**Bulk modulus, minimum optical phonon frequency, shear modulus and formation energy across crystals of space group Pm**

For 12 crystals of space group Pm, the bulk modulus, minimum optical phonon frequency, shear modulus and formation energy were calculated with PBEsol using the unnamed code, and the results are collected below.

```json
[
  {"crystal": "CuAg2Sn", "bulk modulus (GPa)": 107.5, "min. optical phonon at Γ (cm⁻¹)": 57.1, "shear modulus (GPa)": 29, "formation energy (eV/atom)": 0.015},
  {"crystal": "Al3Ga2InSb6", "bulk modulus (GPa)": 51.0, "min. optical phonon at Γ (cm⁻¹)": 33.2, "shear modulus (GPa)": 28, "formation energy (eV/atom)": -0.103},
  {"crystal": "ZrSi7C8", "bulk modulus (GPa)": 204.6, "min. optical phonon at Γ (cm⁻¹)": 104.5, "shear modulus (GPa)": 118, "formation energy (eV/atom)": -0.145},
  {"crystal": "PdPt3TeSe3", "bulk modulus (GPa)": 104.4, "min. optical phonon at Γ (cm⁻¹)": 20.5, "shear modulus (GPa)": 18, "formation energy (eV/atom)": -0.227},
  {"crystal": "Cd4Te2SeS", "bulk modulus (GPa)": 46.8, "min. optical phonon at Γ (cm⁻¹)": 24.1, "shear modulus (GPa)": 14, "formation energy (eV/atom)": -0.457},
  {"crystal": "NiPdSiGe", "bulk modulus (GPa)": 162.0, "min. optical phonon at Γ (cm⁻¹)": 112.2, "shear modulus (GPa)": 66, "formation energy (eV/atom)": -0.510},
  {"crystal": "CoNi3Si3Ge", "bulk modulus (GPa)": 185.0, "min. optical phonon at Γ (cm⁻¹)": 138.6, "shear modulus (GPa)": 80, "formation energy (eV/atom)": -0.542},
  {"crystal": "Ga4SeS3", "bulk modulus (GPa)": 26.6, "min. optical phonon at Γ (cm⁻¹)": 58.4, "shear modulus (GPa)": 14, "formation energy (eV/atom)": -0.564},
  {"crystal": "Al4SeS3", "bulk modulus (GPa)": 31.1, "min. optical phonon at Γ (cm⁻¹)": 65.0, "shear modulus (GPa)": 15, "formation energy (eV/atom)": -0.757},
  {"crystal": "Ta2WCN2", "bulk modulus (GPa)": 331.1, "min. optical phonon at Γ (cm⁻¹)": 133.7, "shear modulus (GPa)": 184, "formation energy (eV/atom)": -0.759},
  {"crystal": "MgZnCd2S4", "bulk modulus (GPa)": 63.1, "min. optical phonon at Γ (cm⁻¹)": 41.9, "shear modulus (GPa)": 20, "formation energy (eV/atom)": -0.869},
  {"crystal": "Zn3CdSO3", "bulk modulus (GPa)": 91.7, "min. optical phonon at Γ (cm⁻¹)": 41.7, "shear modulus (GPa)": 28, "formation energy (eV/atom)": -1.122}
]
```

The minimum optical phonon frequency ranges from 20.5 cm⁻¹ for PdPt3TeSe3 up to 138.6 cm⁻¹ for CoNi3Si3Ge. In general, where the minimum optical phonon frequency is higher, the shear modulus is higher too, with some exceptions. It does not hold for Ga4SeS3 and Al3Ga2InSb6. Here the crystal with the higher minimum optical phonon frequency, Ga4SeS3 (58.4 cm⁻¹ against 33.2 cm⁻¹), is also the one whose shear modulus is lower (14 GPa against 28 GPa). On average, the minimum optical phonon frequency comes to 118.4 cm⁻¹ for the 3 crystals that contain silicon and to 52.8 cm⁻¹ for the remaining ones.